Mean nearest-neighbour distance and effective hole mass of crystals that contain aluminium

The table below lists the mean nearest-neighbour distance and effective hole mass of 8 crystals that contain aluminium, all calculated with AM05 in VASP.

```
crystal,structure,mean nearest-neighbour distance (Å),hole mass (mₑ)
Al3InSb2AsP,Cm,2.499,0.17
AlN,wurtzite,1.891,0.66
CaZrAl2O6,P4/mmm,1.967,0.77
Sc2AlIn2N5,R-3m,2.217,0.64
SrZrAl2O6,P4/mmm,1.979,0.78
GaAlAs2,P-4m2,2.459,0.16
AlGa4P5,I-4m2,2.359,0.24
AlGa2Sb3,I-4m2,2.659,0.07
```

- The mean nearest-neighbour distance ranged from 1.891 Å for AlN to 2.659 Å for AlGa2Sb3, so these two crystals had the smallest and the largest mean nearest-neighbour distance in the set.
- The mean nearest-neighbour distance and the effective hole mass mostly ran in opposite directions: crystals with a larger mean nearest-neighbour distance generally showed a smaller effective hole mass.
- Comparing SrZrAl2O6 with AlN went against the tendency: the mean nearest-neighbour distance of SrZrAl2O6 was larger (1.979 Å against 1.891 Å), yet its effective hole mass was larger (0.78 mₑ against 0.66 mₑ).